Summary of band gaps for crystals of space group P3m1 that contain arsenic

The table below lists the band gaps of 16 crystals of space group P3m1 that contain arsenic, as calculated with LDA (VWN) in FLEUR MaX-R8.1. The calculations were performed on structures that had been relaxed beforehand with PBE. Unlike the other columns, the mean atomic mass derives from the chemical formula alone.

\begin{tabular}{lrr}
\hline
crystal & band gap (eV) & mean atomic mass (u) \\
\hline
In2SbAs & 0.000 & 107 \\
AlIn2SbAs2 & 0.000 & 88 \\
Al2BiAs & 0.000 & 84 \\
Ga2SbAs & 0.000 & 84 \\
In2AsP & 0.000 & 84 \\
AlInAs2 & 0.158 & 73 \\
AlIn2As2N & 0.000 & 70 \\
GaBSbAs & 0.000 & 69 \\
Al3Sb2As & 0.221 & 67 \\
Al2SbAs & 0.146 & 63 \\
GaAlAs2 & 0.405 & 62 \\
ScAlAs2 & 1.419 & 55 \\
AlBAs2 & 0.264 & 47 \\
Al2GaAsP2 & 1.136 & 43 \\
Al2AsP & 1.605 & 40 \\
Al3AsP2 & 1.439 & 36 \\
\hline
\end{tabular}

Averaged over the 4 crystals that contain phosphorus, the band gap is 1.045 eV. For the others, the average is 0.218 eV. As a rule, though not without exceptions, the crystals with the larger band gap are those with the lower mean atomic mass. One exception is AlInAs2, compared with GaBSbAs. Although the band gap of AlInAs2 is larger (0.158 eV against 0.000 eV), its mean atomic mass (73 u) is higher than that of GaBSbAs (69 u).